# Calculated minimum direct gaps for crystals that contain silicon

The table lists minimum direct gaps for 17 crystals that contain silicon, calculated with PBE in SIESTA 5.4.2. Structural relaxation was carried out in advance with PBEsol, and the values were calculated for those structures. The mean atomic mass in the table comes from the formula of each crystal rather than from the calculations.

| crystal | mean atomic mass (u) | minimum direct gap (eV) |
|---|---|---|
| HfSi7C8 (P3m1) | 29.45 | 1.272 |
| HfSi4CN8 (Pm) | 29.64 | 1.958 |
| SiO2 (rutile) | 20.03 | 5.289 |
| SiGeO4 (Cmmm) | 27.45 | 2.865 |
| SiO2 (P3_221) | 20.03 | 6.130 |
| SiGe4 (C2/m) | 63.72 | 0.560 |
| Os4Si3Ge (R3) | 114.73 | 0.538 |
| ZrSiO4 (R-3m) | 30.55 | 1.506 |
| NbAlSi2O8 (I-4m2) | 25.34 | 3.498 |
| Fe2Si3 (P-4c2) | 39.19 | 0.234 |
| Si5Ge3 (Amm2) | 44.79 | 0.530 |
| LaNbSi2O8 (I-4m2) | 34.66 | 2.412 |
| Cd2SiSnO6 (Fm-3m) | 46.76 | 0.292 |
| SiGe6O8 (P6_3mc) | 39.46 | 2.666 |
| Si3P4 (P31c) | 29.74 | 0.783 |
| ZrSiO4 (P2) | 30.55 | 4.789 |
| NaSi (C2/c) | 25.54 | 1.264 |

Of all the entries, SiO2 (P3_221) reaches the largest minimum direct gap and Fe2Si3 the smallest, with 6.130 eV and 0.234 eV respectively. On the whole, mean atomic mass and minimum direct gap move in opposite directions here: where the mean atomic mass is higher, the minimum direct gap is mostly smaller.

A departure from this pattern is seen for ZrSiO4 (P2) and NaSi. Their mean atomic masses are 30.55 u and 25.54 u, so ZrSiO4 (P2) has the higher mean atomic mass, but the minimum direct gaps are 4.789 eV and 1.264 eV, so the minimum direct gap of ZrSiO4 (P2) is larger. Averaged over the 9 crystals that contain oxygen, the minimum direct gap is 3.272 eV, while the remaining crystals average 0.892 eV.